The following table gives calculated density, volume per atom and lattice parameter c for 13 crystals with the wurtzite structure. The calculations used SevenNet-l3i5+D3(BJ) as implemented in SevenNet.

| crystal | density (g/cm³) | volume per atom (Å³) | c (Å) |
|---|---|---|---|
| InSb | 5.60 | 35.09 | 7.58 |
| AlSb | 4.23 | 29.16 | 7.15 |
| CdSe | 5.52 | 28.79 | 7.09 |
| InAs | 5.52 | 28.52 | 7.05 |
| CdS | 4.75 | 25.28 | 6.79 |
| ZnS | 4.15 | 19.52 | 6.24 |
| BeSe | 4.40 | 16.61 | 5.92 |
| SnC | 6.84 | 15.86 | 5.80 |
| InN | 6.78 | 15.79 | 5.75 |
| AlN | 3.27 | 10.41 | 4.97 |
| SiC | 3.24 | 10.28 | 5.04 |
| CuH | 7.03 | 7.62 | 4.36 |
| BN | 3.51 | 5.88 | 4.20 |

The lattice parameter c and the volume per atom tend to rise together in this table. Take SiC and AlN. The lattice parameter c of SiC is larger, 5.04 Å against 4.97 Å, but its volume per atom, 10.28 Å³, is smaller than that of AlN, 10.41 Å³.

The volume per atom is largest for InSb, with 35.09 Å³, and smallest for BN, with 5.88 Å³. The mean volume per atom is 10.69 Å³ for the 3 crystals that contain nitrogen and 21.67 Å³ for all other crystals in the table.